Comparing crystals that contain tin by mean nearest-neighbour distance, effective hole mass and formation energy

None of the numbers below were measured. The mean nearest-neighbour distance, effective hole mass and formation energy of these 9 crystals that contain tin were calculated with PBE in VASP 6.6.1.

```
crystal	structure	mean nearest-neighbour distance (Å)	hole mass (mₑ)	formation energy (eV/atom)
K2Si2Sn2O7	P-3m1	1.921	3.2	-2.2165
SrCaSnPbO6	Cm	2.169	1.8	-1.9599
HfZn4SnO8	P2/m	1.983	1.2	-1.8745
SnPO3	P2_1/c	1.668	1.2	-1.7955
GeSn3O8	P3m1	1.846	3.3	-1.2675
Mg4HfSi2SnN8	P1	1.916	2.6	-0.9846
Zn4SnS5	R3m	2.400	1.0	-0.6942
Sn3Pb4Te7	C2/m	3.230	0.1	-0.3572
Ge3SnSe2S2	Imm2	2.564	0.1	-0.2416
```

The 5 crystals that contain oxygen have a mean effective hole mass of 2.1 mₑ, compared with 1.0 mₑ for the rest. Look down the table and a trend appears: crystals whose effective hole mass is larger usually have a mean nearest-neighbour distance that is smaller. The trend does not hold for K2Si2Sn2O7 and SnPO3. With 3.2 mₑ against 1.2 mₑ, K2Si2Sn2O7 is the one whose effective hole mass is larger, but its mean nearest-neighbour distance is larger (1.921 Å against 1.668 Å).